# Density, volume per atom and formation energy of crystals of space group P3m1 that contain bismuth

SevenNet was used to calculate density, volume per atom and formation energy at the SevenNet-0 level for 8 crystals of space group P3m1 that contain bismuth, and the table reports the values obtained. Unlike the other quantities, the mean atomic mass requires no calculation of the crystal. It is fixed by the formula.

```
crystal,mean atomic mass (u),density (g/cm³),volume per atom (Å³),formation energy (eV/atom)
Al2GaBBi4,121.30,6.73,29.944,0.33
Co7Ag2Sn2Bi,89.56,10.20,14.583,0.29
Cu7Ag2Sn2Bi,92.25,9.38,16.338,0.11
InNi2AgBi,109.81,9.71,18.771,0.02
InNi2CuBi,100.95,9.63,17.405,0.01
InNi2AuBi,127.63,11.23,18.865,-0.04
AuBiTe2,165.29,7.30,37.620,-0.15
Ni3Si5Bi,58.39,6.27,15.460,-0.29
```

The highest formation energy in the table belongs to Al2GaBBi4 (0.33 eV/atom), the lowest to Ni3Si5Bi (−0.29 eV/atom). Density and formation energy do not follow each other in any evident way here. For InNi2CuBi 0.01 eV/atom, InNi2AgBi 0.02 eV/atom, InNi2AuBi −0.04 eV/atom, which differ only in one element from successive periods of the same group, the formation energy follows no single trend. The calculations leave open whether every crystal here can be made. Several may exist only on paper.